### Sheets that contain selenium: band gap and ionisation energy

Listed: band gap and ionisation energy of 6 sheets that contain selenium. All values were calculated with RPBE in GPAW 26.7.0. Relaxation of the structures had been done with PBE+D3(BJ) in advance.

<table>
<tr><th>crystal</th><th>form</th><th>band gap (eV)</th><th>ionisation energy (eV)</th></tr>
<tr><td>MoTeSe</td><td>4 layers</td><td>0.417</td><td>4.750</td></tr>
<tr><td>SnSe2</td><td>2 layers</td><td>0.735</td><td>5.869</td></tr>
<tr><td>HfSeS</td><td>single layer</td><td>0.790</td><td>5.661</td></tr>
<tr><td>WSeS</td><td>4 layers</td><td>0.866</td><td>5.096</td></tr>
<tr><td>Bi2Se3</td><td>single layer</td><td>1.004</td><td>5.846</td></tr>
<tr><td>WSe2</td><td>2 layers</td><td>1.300</td><td>4.839</td></tr>
</table>

No tendency linking the ionisation energy to the band gap can be made out from these values.